Calculated band gap, mean nearest-neighbour distance and surface energy of films with (100) faces

Listed below are the band gap, mean nearest-neighbour distance and surface energy of 11 films with (100) faces. All values were obtained from calculations with r2SCAN in VASP 6.6.1.

```
crystal	crystal structure	film	band gap (eV)	mean nearest-neighbour distance (Å)	surface energy (J/m²)
LaNiBN(100)	P4/nmm	5.6 Å	0.000	1.8330	1.7
YSc4N5(100)	C2/m	4.6 Å	0.000	2.0299	3.4
Ga5P4N(100)	Imm2	7.4 Å	1.807	2.1627	0.8
TiNiGe2(100)	Pmn2_1	7.7 Å	0.000	2.4562	1.2
CdHgS2(100)	Pca2_1	10.8 Å	1.449	2.4788	0.3
YRu2Si2(100)	I4/mmm	6.2 Å	0.000	2.4965	2.4
AlGa2Sb2As(100)	Imm2	6.4 Å	0.183	2.5594	0.7
Nb3Al8(100)	C2/m	9.2 Å	0.000	2.6830	2.0
NaAlSi(100)	P4/nmm	12.3 Å	0.166	2.7001	0.7
Cs2PdI6(100)	I4/mmm	18.5 Å	0.700	2.9803	0.1
KMgBi(100)	P4/nmm	9.7 Å	0.897	3.1144	0.4
```

A larger band gap tends to go with a lower surface energy in this table. This does not hold for Ga5P4N(100) and Cs2PdI6(100). The band gap of Ga5P4N(100) is larger (1.807 eV against 0.700 eV), but its surface energy is higher (0.8 J/m² against 0.1 J/m²).